The elastic constant C44, band gap and longitudinal speed of sound of 16 crystals of space group Fm-3m were calculated with r2SCAN. The program was the unnamed code. The results are in the table.

| crystal | C44 (GPa) | band gap (eV) | longitudinal speed of sound (km/s) |
|---|---|---|---|
| Cs2SnCl6 | 7.9 | 3.2 | 2.43 |
| Rb2SeBr6 | 9.5 | 2.0 | 2.44 |
| Cs2InBiBr6 | 3.4 | 0.8 | 2.44 |
| Cs2GePbI6 | 6.3 | 1.2 | 2.59 |
| YCd3 | 38.5 | 0.0 | 3.56 |
| LiAg7 | 50.3 | 0.0 | 3.81 |
| Cs2NaMoF6 | 23.0 | 3.0 | 3.84 |
| Ca6AuSiN2 | 39.3 | 0.0 | 5.52 |
| Zn6SnO8 | 83.9 | 1.7 | 6.05 |
| BaLaZr2O6 | 33.8 | 0.0 | 6.23 |
| MnFeNi6 | 150.5 | 0.0 | 6.27 |
| K2TaBiO6 | 86.5 | 1.1 | 6.63 |
| BaSrTi2O6 | 128.1 | 2.2 | 7.86 |
| K2TaVO6 | 120.7 | 1.0 | 8.01 |
| BaCaTi2O6 | 121.9 | 2.2 | 8.27 |
| Ca2AlRuO6 | 106.6 | 0.5 | 8.55 |

In this table, knowing the band gap does not tell us much about the elastic constant C44. Take the 4 crystals that contain caesium. Their band gap is 2.0 eV on average. The remaining crystals average 0.9 eV.